The table lists band gap, energy above the bulk and electron affinity for 14 sheets that contain oxygen. We compute every value with rev-vdW-DF2, running VASP.

| crystal | form | band gap (eV) | energy above the bulk (J/m²) | electron affinity (eV) |
|---|---|---|---|---|
| NiO2 | single layer | 1.3 | 0.3 | 7.150 |
| PtO2 | 4 layers | 1.3 | 0.4 | 5.865 |
| WCl2O2 | 2 layers | 1.9 | 0.1 | 6.242 |
| CdH2O2 | 2 layers | 1.9 | 0.5 | 2.640 |
| V2Sn3O8 | 3 layers | 2.0 | 0.3 | 3.733 |
| ZnCdH4O4 | single layer | 2.1 | 0.5 | 2.283 |
| MgSn2O3 | single layer | 2.1 | 0.2 | 2.891 |
| SnPb2O3 | single layer | 2.2 | 0.3 | 2.436 |
| LiH2NO3 | 2 layers | 2.5 | 0.6 | 3.377 |
| AgPb4ClO4 | single layer | 2.7 | 0.5 | 2.953 |
| Pb3SO6 | 2 layers | 2.9 | 0.7 | 3.845 |
| MgH2O2 | 2 layers | 3.1 | 0.5 | 1.531 |
| PbSeO3 | 2 layers | 3.2 | 0.8 | 2.895 |
| AsPO4 | 2 layers | 4.0 | 0.9 | 4.890 |

The table shows a clear tendency. Crystals whose energy above the bulk is higher mostly have a band gap that is larger too. Take CdH2O2 and SnPb2O3. The energy above the bulk of CdH2O2 is higher, 0.5 J/m² against 0.3 J/m², but its band gap, 1.9 eV, is smaller than that of SnPb2O3, 2.2 eV.